Minimum direct gaps of crystals of three elements

The minimum direct gaps of 16 crystals of three elements were calculated with PBE0@PBE in GPAW 26.7.0 and are gathered in the table that follows. Before these calculations, each structure was relaxed with PBEsol. The mean atomic mass needs no calculation of this kind, since it is fixed by the formula of each crystal.

```
crystal                   mean atomic mass (u)  minimum direct gap (eV)
Ba2AgSb (Heusler)                          126                    1.334
InAlSb2 (I-42d)                             96                    1.817
AlIn3N4 (Cm)                                53                    1.974
AlIn2N3 (P6_3mc)                            50                    2.105
Ga3InP4 (Cm)                                56                    2.711
MgCdSe2 (P3m1)                              74                    2.938
LiMgAs (half-Heusler)                       35                    3.132
Ca3AsCl3 (Pm-3m)                            43                    3.543
YGaN2 (R-3m)                                47                    3.717
Rb4SnS4 (P-43m)                             65                    3.916
KNbO3 (cubic perovskite)                    36                    4.702
Pb2OF2 (P4_2/nmc)                           94                    4.796
Li4SnO4 (P-1)                               23                    4.925
Si3Ge3N8 (P-6)                              30                    5.506
MgWO4 (I4_1/amd)                            45                    6.878
NaAsF6 (Fm-3m)                              26                    8.498
```

At 8.498 eV, the minimum direct gap of NaAsF6 is the largest listed, whereas that of Ba2AgSb, at 1.334 eV, is the smallest. Crystals with a higher mean atomic mass tend to have a smaller minimum direct gap, though the trend is not strict. Not every pair follows it, however. For Pb2OF2 the mean atomic mass is 94 u and for AlIn2N3 it is 50 u, so Pb2OF2 has the higher mean atomic mass, but its minimum direct gap of 4.796 eV is larger than the 2.105 eV found for AlIn2N3. A mean minimum direct gap of 1.965 eV is found for the 3 crystals that contain aluminium, compared with 4.354 eV for all other entries.